### Table of maximum atomic spin moment, formation energy and volume per atom for crystals that contain cobalt

Listed below are 10 crystals that contain cobalt with their maximum atomic spin moment, formation energy and volume per atom, calculated in VASP at the PBEsol level. The column of mean atomic mass is derived from the formula alone.

| crystal | mean atomic mass (u) | max. spin moment of an atom (μB) | formation energy (eV/atom) | volume per atom (Å³) |
|---|---|---|---|---|
| KYCo2O6 (P4/mmm) | 34.2 | 1.4 | -1.679 | 10.402 |
| Rb2ZnCoCl6 (P-3m1) | 50.8 | 2.4 | -1.337 | 24.594 |
| LiCo2CuO8 (Immm) | 26.4 | 0.9 | -0.654 | 9.092 |
| TiCo2 (cubic Laves) | 55.2 | 0.0 | -0.350 | 11.678 |
| AlCoPt (P3m1) | 93.7 | 0.6 | -0.319 | 13.047 |
| Mn3Al2Co3 (P-4m2) | 49.4 | 2.4 | -0.128 | 11.472 |
| CoNi2Pt12 (I4/m) | 167.8 | 2.0 | -0.031 | 14.227 |
| FeCo2Ni4Ag (Pmm2) | 64.5 | 2.6 | 0.119 | 11.248 |
| GaCoRe2 (Heusler) | 125.3 | 0.9 | 0.265 | 13.139 |
| CoNiCuRu (F-43m) | 70.6 | 1.9 | 0.307 | 11.705 |

CoNiCuRu shows the highest formation energy in the table, 0.307 eV/atom. The lowest formation energy, -1.679 eV/atom, belongs to KYCo2O6. In most cases, a higher mean atomic mass goes with a higher formation energy. The tendency does not hold for CoNi2Pt12 compared with CoNiCuRu. Although the mean atomic mass of CoNi2Pt12 is higher, at 167.8 u against 70.6 u, its formation energy of -0.031 eV/atom is lower than the 0.307 eV/atom of CoNiCuRu. The comparison of TiCo2 with Mn3Al2Co3 gives a further exception. Although the mean atomic mass of TiCo2 is higher (55.2 u against 49.4 u), its formation energy is lower than that of Mn3Al2Co3 (-0.350 eV/atom against -0.128 eV/atom).